## Calculated formation energy and lattice parameter a for crystals of space group P4mm that contain mercury

We ran PBEsol calculations in VASP on 8 crystals of space group P4mm that contain mercury, and what you see in the table are the resulting formation energy and lattice parameter a.

```
crystal      formation energy (eV/atom)  a (Å)
BaHg2AsP                         -0.313   4.49
LiGa3Hg3Bi                       -0.062   4.17
Cu2Hg3Pt3                         0.033   4.06
Mg2ZnHgO4                        -1.705   2.99
Mg2ZnHgS4                        -0.845   3.68
HgSn2Pb2Te5                      -0.145   4.38
Mn3Al5Cu3Hg                      -0.157   2.83
ZnCrFeHg                          0.393   3.11
```

- Among these crystals, BaHg2AsP has the largest lattice parameter a, 4.49 Å, while Mn3Al5Cu3Hg has the smallest, 2.83 Å.
- So here the formation energy doesn't follow the lattice parameter a in any obvious way.
- For the lattice parameter a, the 3 crystals that contain zinc give a mean of 3.26 Å, and all the others a mean of 3.99 Å.